Computed density and formation energy for crystals of two elements

For 9 crystals of two elements I ran AM05 calculations in ABINIT to get the density and formation energy. The values are in the table. The mean atomic mass is not a result of the calculations. It follows from the formula.

```
crystal,structure,density (g/cm³),formation energy (eV/atom),mean atomic mass (u)
MgTe,zinc blende,3.727,-0.8113,76.0
TiAl,R-3m,3.805,-0.1895,37.4
TiAl,WC type,3.844,-0.2563,37.4
TiAl,P4/mmm,3.930,-0.4146,37.4
NbAl5,P6_322,3.945,-0.2093,38.0
Al5Mo,P6_322,4.221,-0.2411,38.5
MgTe,rock salt,4.859,-0.7881,76.0
TaAl,WC type,10.304,-0.1754,104.0
AgMo,Cmmm,10.753,0.4907,101.9
```

Crystals with a higher mean atomic mass mostly have a higher density as well, though not in every case. One exception is MgTe (zinc blende): its mean atomic mass is higher than that of TiAl (P4/mmm) (76.0 u against 37.4 u), yet its density is lower (3.727 g/cm³ against 3.930 g/cm³). For MgTe (zinc blende) the volume per atom is 33.8 Å³, against 15.8 Å³ for TiAl (P4/mmm). This is why MgTe (zinc blende) is less dense, even with its heavier atoms. Of all rows, AgMo shows the highest density, at 10.753 g/cm³. The lowest density belongs to MgTe (zinc blende), at 3.727 g/cm³.